Calculated density, lattice parameter a and density of states near the Fermi level for a set of crystals of space group Pmm2 that contain nitrogen

For 8 crystals of space group Pmm2 that contain nitrogen, the density, lattice parameter a and density of states near the Fermi level given below were computed with GPAW at the r2SCAN level. Whether all of these crystals can actually be made is not determined by calculations of this type, and some exist only in theory.

| crystal | density (g/cm³) | a (Å) | DOS within 0.2 eV of the Fermi level (states/eV per atom) |
|---|---|---|---|
| TaNbWMoN4 | 12.1 | 2.8632 | 0.381 |
| CrWN2 | 11.9 | 2.7497 | 0.623 |
| TaNbN2 | 11.6 | 2.8791 | 0.044 |
| VWN2 | 11.6 | 2.7569 | 0.468 |
| TaVN2 | 11.0 | 2.7804 | 0.069 |
| ZrHfMo2N4 | 9.9 | 2.9983 | 0.250 |
| Zr2TaNbN4 | 9.5 | 3.0610 | 0.307 |
| Nb3MoN4 | 8.4 | 2.9359 | 0.254 |

The density generally runs counter to the lattice parameter a, being lower in crystals whose lattice parameter a is larger. This tendency is not without exceptions. Although TaNbWMoN4 has the larger lattice parameter a (2.8632 Å against 2.7569 Å for VWN2), its density of 12.1 g/cm³ is higher than that of VWN2, 11.6 g/cm³. The largest lattice parameter a in the table, 3.0610 Å, belongs to Zr2TaNbN4, and the smallest, 2.7497 Å, to CrWN2. Averaged over the 3 crystals that contain tungsten, the lattice parameter a is 2.7899 Å. The other crystals average 2.9309 Å.